# Mean nearest-neighbour distance and minimum direct gap computed for crystals that contain chlorine

Listed below are 18 crystals that contain chlorine with their mean nearest-neighbour distance and minimum direct gap, as calculated with LDA in GPAW.

| crystal | mean nearest-neighbour distance (Å) | minimum direct gap (eV) |
|---|---|---|
| K2SnCl6 (Fm-3m) | 2.6343 | 2.1 |
| K4BrCl3 (Pmmm) | 3.1421 | 4.5 |
| PbClF (half-Heusler) | 2.7692 | 3.9 |
| RbKCl2 (P4/mmm) | 3.1147 | 4.9 |
| LiCl (wurtzite) | 2.3149 | 5.8 |
| Li2ClF (P4/mmm) | 2.2631 | 6.1 |
| CsCaCl3 (cubic perovskite) | 2.8421 | 5.5 |
| Li2LuCl5 (I4/m) | 2.3594 | 4.6 |
| Tl2TeCl6 (Fm-3m) | 2.7119 | 2.4 |
| ZrTiN2Cl2 (Pmm2) | 2.1795 | 1.0 |
| Na3ICl2 (P-6m2) | 2.8457 | 2.3 |
| Sr2PCl (R-3m) | 2.9796 | 1.2 |
| BaClF (half-Heusler) | 2.9099 | 5.9 |
| K5TeCl3 (P-62m) | 2.9901 | 0.4 |
| AgCl (zinc blende) | 2.5024 | 0.8 |
| RbCuPb2Cl6 (P4/mmm) | 2.8724 | 1.0 |
| Hg4ICl7 (Pm) | 2.5240 | 0.6 |
| Li6CdCl8 (Fm-3m) | 2.5229 | 4.0 |

No crystal in the table exceeded K4BrCl3 in mean nearest-neighbour distance, which came to 3.1421 Å, and none fell below ZrTiN2Cl2, at 2.1795 Å. In these data, the minimum direct gap did not follow the mean nearest-neighbour distance in any recognisable way. Hg4ICl7 and Li6CdCl8 had nearly the same mean nearest-neighbour distance, 2.5240 Å and 2.5229 Å, but clearly different values of minimum direct gap, 0.6 eV and 4.0 eV.